**Computed change in volume per atom and distance to the site's neighbours for cadmium-doped crystals**

What the table holds is the change in volume per atom and distance to the site's neighbours of 20 cadmium-doped crystals, and every value comes from a GFN1-xTB calculation run in tblite.

```
crystal      crystal structure                                                                 defect  change in volume (%)  mean distance to neighbours (Å)
BAs                zinc blende                                             Cd-doped, cell of 54 atoms                  3.41                             2.34
GaP                   wurtzite  Cd-doped, −0.75% biaxial strain in the (0001) plane, cell of 36 atoms                  1.05                             2.57
Cu2HgBr4                 I-42m                                             Cd-doped, cell of 35 atoms                 -0.89                             2.57
Ga3InP4                    R3m     Cd-doped, +3% biaxial strain in the (0001) plane, cell of 32 atoms                  0.93                             2.61
GaAs                     I-4m2      Cd-doped, −3% biaxial strain in the (001) plane, cell of 32 atoms                  0.96                             2.62
Al4Ga4As5P3                 Pm                                             Cd-doped, cell of 32 atoms                  1.47                             2.64
Ga2InAs2P                 P3m1                                             Cd-doped, cell of 24 atoms                  2.14                             2.64
Al2Ga2AsP3                Fmm2                                             Cd-doped, cell of 32 atoms                  1.93                             2.66
Al2Ga3InAs6               P3m1                                             Cd-doped, cell of 48 atoms                  0.95                             2.66
Al4AsP3                   Amm2    Cd-doped, −1.2% biaxial strain in the (001) plane, cell of 32 atoms                  1.84                             2.66
Al2Ga3SbAs4                R3m                                             Cd-doped, cell of 30 atoms                  0.72                             2.68
GaAlAs2                  P-4m2                                             Cd-doped, cell of 32 atoms                  1.85                             2.68
Al3Ga4As7                  R3m                                             Cd-doped, cell of 42 atoms                  1.39                             2.68
Al2GaAs3                  Imm2                                             Cd-doped, cell of 30 atoms                  1.99                             2.68
AlGa2As3                P6_3mc                                             Cd-doped, cell of 36 atoms                  1.04                             2.69
Al2AsP                     R3m                                             Cd-doped, cell of 28 atoms                  2.29                             2.70
Rh                         fcc                                             Cd-doped, cell of 27 atoms                  0.09                             2.70
Al2Ga2SbAs3               Amm2                                             Cd-doped, cell of 48 atoms                  1.07                             2.71
Ti                         hcp                                             Cd-doped, cell of 36 atoms                 -3.08                             2.95
Ag                    P6_3/mmc                                             Cd-doped, cell of 36 atoms                 -0.79                             2.99
```

Nothing in the table has a distance to the site's neighbours above that of Cd-doped Ag, 2.99 Å, or below that of Cd-doped BAs, 2.34 Å. As for change in volume per atom and distance to the site's neighbours, I can't see a clear link between them in these numbers.